# Transverse speed of sound, Poisson's ratio and minimum optical phonon frequency of crystals that contain manganese

Below are the transverse speed of sound, Poisson's ratio and minimum optical phonon frequency for 11 crystals that contain manganese, calculated with PBEsol as implemented in the unnamed code.

```
crystal   structure  transverse speed of sound (km/s)  Poisson's ratio  min. optical phonon at Γ (cm⁻¹)
Mn2Al        I4/mmm                              4.60            0.238                              314
VMnB2          Amm2                              5.64            0.210                              258
TiMnIrGe      F-43m                              3.04            0.307                              202
Mn2ZnNi      P4/mmm                              2.83            0.312                               58
Mn3Si      P6_3/mmc                              2.94            0.354                              143
Mn2ZnS3        Immm                              2.96            0.239                               85
MnCoIrGe      F-43m                              2.47            0.355                              182
MnNiSn     P6_3/mmc                              2.32            0.335                               80
HfMnN2         P3m1                              3.04            0.343                              183
MnCdC2O6        R-3                              2.98            0.335                              113
ZrMnIrGe      F-43m                              2.57            0.341                              168
```

The minimum optical phonon frequency is highest for Mn2Al, at 314 cm⁻¹, and lowest for Mn2ZnNi, at 58 cm⁻¹. On the whole, a higher minimum optical phonon frequency goes along with a higher transverse speed of sound in this set. One pair that goes against the trend is MnCoIrGe and Mn2ZnS3. The minimum optical phonon frequency is 182 cm⁻¹ for MnCoIrGe and 85 cm⁻¹ for Mn2ZnS3, while the transverse speed of sound is 2.47 km/s and 2.96 km/s, so the transverse speed of sound of MnCoIrGe is lower despite its higher minimum optical phonon frequency.